## Formation energy and net spin moment per atom for a set of crystals that contain oxygen

Listed below are the calculated formation energy and net spin moment per atom of 8 crystals that contain oxygen. The calculations were done with PBE in VASP 6.6.1. The mean atomic mass in the table is not a result of the calculations. It follows directly from the chemical formula.

```json
[
  {"crystal": "Sr4Fe2NiPtO12", "structure": "I4/mmm", "formation energy (eV/atom)": -1.7288, "net moment per atom (μB)": 0.5, "mean atomic mass (u)": 45},
  {"crystal": "ZrFeO3", "structure": "R3c", "formation energy (eV/atom)": -2.3594, "net moment per atom (μB)": 0.0, "mean atomic mass (u)": 39},
  {"crystal": "PrAlSO2", "structure": "P4/mmm", "formation energy (eV/atom)": -2.3279, "net moment per atom (μB)": 0.4, "mean atomic mass (u)": 46},
  {"crystal": "CaFe4HgO8", "structure": "R3m", "formation energy (eV/atom)": -1.2907, "net moment per atom (μB)": 0.6, "mean atomic mass (u)": 42},
  {"crystal": "Co2CuO3", "structure": "I4/mmm", "formation energy (eV/atom)": -0.5281, "net moment per atom (μB)": 0.9, "mean atomic mass (u)": 38},
  {"crystal": "HfZnFe2O6", "structure": "R3", "formation energy (eV/atom)": -1.9089, "net moment per atom (μB)": 0.0, "mean atomic mass (u)": 45},
  {"crystal": "Sc2NbCoO6", "structure": "C2/m", "formation energy (eV/atom)": -2.5891, "net moment per atom (μB)": 0.2, "mean atomic mass (u)": 34},
  {"crystal": "Ca2VTeO6", "structure": "C2/m", "formation energy (eV/atom)": -2.1906, "net moment per atom (μB)": 0.1, "mean atomic mass (u)": 35}
]
```

Although the formation energy of ZrFeO3 (−2.3594 eV/atom) is close to that of PrAlSO2 (−2.3279 eV/atom), the two differ clearly in net spin moment per atom, with 0.0 μB and 0.4 μB. In most cases, a higher formation energy goes together with a larger net spin moment per atom. HfZnFe2O6 is an exception to this trend: its formation energy is higher than that of Sc2NbCoO6 (−1.9089 eV/atom against −2.5891 eV/atom), yet its net spin moment per atom is smaller (0.0 μB against 0.2 μB).